# Crystals that contain boron with their calculated band gaps

Listed are 11 crystals that contain boron and their band gaps. The calculations used PBE+D3 and were carried out in Quantum ESPRESSO 7.5. The structures come from an earlier relaxation with PBE+D3(BJ). The mean atomic mass is given for reference. It is derived from the formula, not computed.

```
crystal     structure  band gap (eV)  mean atomic mass (u)
Al2BAsN4           Cm           0.76                 24.47
AlB2N3          P-6m2           0.00                 15.10
B5SbN6            R32           0.00                 21.65
AlB3N4           Imm2           2.28                 14.43
B2AsN            Cmm2           0.20                 27.64
AlB3P2N2         Imm2           1.03                 18.67
AlGa2B3As6       P3m1           0.00                 54.03
AlB2Sb3         P-3m1           0.00                 68.98
AlB5N6            R32           3.79                 13.76
AlGa2B3N6        P3m1           0.00                 23.57
AlB3N4           Pmm2           2.31                 14.43
```

There is a broad trend in the table. A higher mean atomic mass tends to go with a smaller band gap, though not in every case. Compare Al2BAsN4 with AlB2N3. With 24.47 u against 15.10 u, Al2BAsN4 has the higher mean atomic mass. Its band gap, however, is larger, at 0.76 eV against 0.00 eV.